### Crystals of space group Pm-3m: density and volume per atom

For 9 crystals of space group Pm-3m, the density and volume per atom were calculated with r2SCAN using VASP, and the results are collected in the following table.

```
crystal   density (g/cm³)  volume per atom (Å³)
MgCu3O4             6.291                  9.20
Zn3CdO4             7.155                 10.81
ZnCd3O4             7.766                 12.47
Ba3MgO4             5.414                 19.18
Cd3HgS4             6.724                 20.56
CdSn3S4             5.316                 23.30
Ag4Br3Cl            6.245                 23.49
Sc3GaGe             3.682                 25.01
Sr3SnTe4            5.053                 36.64
```

Of all the entries, Sc3GaGe shows the lowest density and ZnCd3O4 the highest, with values of 3.682 g/cm³ and 7.766 g/cm³ respectively. A higher density usually goes together with a smaller volume per atom in this table.

Not every pair follows this rule. With 7.766 g/cm³ against 6.291 g/cm³, ZnCd3O4 has a higher density than MgCu3O4, but its volume per atom is larger: 12.47 Å³ compared with 9.20 Å³. Although ZnCd3O4 has the larger volume per atom, it is the denser of the two because its atoms are heavier on average, with a mean atomic mass of 58.33 u compared with 34.87 u for MgCu3O4. The mean density is 6.740 g/cm³ among the 4 crystals that contain cadmium and 5.337 g/cm³ among those that do not.